**Results for crystals that contain niobium: volume per atom and density**

Using VASP 6.6.1, PBE calculations were carried out for 9 crystals that contain niobium. The table holds their calculated volume per atom and density. The mean atomic masses were derived from the formulas alone.

\begin{tabular}{lrrrr}
\hline
crystal & structure & mean atomic mass (u) & volume per atom (Å³) & density (g/cm³) \\
\hline
NbAl2B3 & Cmmm & 29.88 & 10.8 & 4.6 \\
ZrNb2C3 & P-3m1 & 52.18 & 11.8 & 7.3 \\
NbC & rock salt & 52.46 & 11.3 & 7.7 \\
Nb2O & Pnnm & 67.27 & 13.6 & 8.2 \\
LaNb2O2 & P4/mmm & 71.34 & 15.8 & 7.5 \\
Nb2PdSe4 & P-1 & 86.87 & 20.2 & 7.1 \\
NbAg4 & P-3m1 & 104.88 & 17.8 & 9.8 \\
NbTe & rock salt & 110.25 & 22.9 & 8.0 \\
Lu3NbF & Pm-3m & 127.36 & 21.4 & 9.9 \\
\hline
\end{tabular}

The volume per atom mostly rose with the mean atomic mass across the table. Against this, NbC had a higher mean atomic mass than ZrNb2C3 (52.46 u and 52.18 u), while its volume per atom was smaller (11.3 Å³ and 11.8 Å³). Of all entries, NbTe gave the largest volume per atom (22.9 Å³) and NbAl2B3 the smallest (10.8 Å³).